This entry covers 14 point defects in crystals that contain silicon. Their change in volume per atom and distance to the site's neighbours come from MACE-MPA-0 calculations run in MACE.

```
crystal    crystal structure                                                             defect  change in volume (%)  mean distance to neighbours (Å)
TaSiC2                  P3m1                                         As-doped, cell of 32 atoms                   3.6                            2.406
NiSi                    Pnma                                         Sn-doped, cell of 32 atoms                   2.6                            2.574
Si3Ge3N8                  C2                                                            12.5% O                   2.5                            1.921
Si5SnC6                   Cm                                                            8.33% B                   1.5                            2.013
Ni3PdSi4                  Pm                                                           8.33% Zn                   1.5                            2.605
PdIrSi2                 Pmm2                                                           16.7% Ga                   1.0                            2.734
ZnSiO3                  Imm2                                                            5.56% N                   1.0                            1.787
SiGe                    P3m1                                                           4.17% Sb                   0.9                            2.628
Si3Ge5Sn2                R3m                                         Sb-doped, cell of 30 atoms                   0.3                            2.717
Si3Sn2                  C2/m                                                           12.5% In                   0.2                            2.658
Si7Sn                  P-43m                                         Sb-doped, cell of 32 atoms                  -0.3                            2.580
Si4Ge3C                  R3m  Co-doped, +3% biaxial strain in the (111) plane, cell of 32 atoms                  -1.0                            1.846
NbSi6C7                  R3m                                                            16.7% P                  -1.6                            1.877
Mo3Si5C8                P3m1                                                            12.5% N                  -1.9                            1.932
```

Knowing the change in volume per atom of a crystal in this table tells you little about its distance to the site's neighbours. On average, the distance to the site's neighbours comes to 2.015 Å for the 5 crystals that contain carbon and to 2.467 Å for the remaining ones.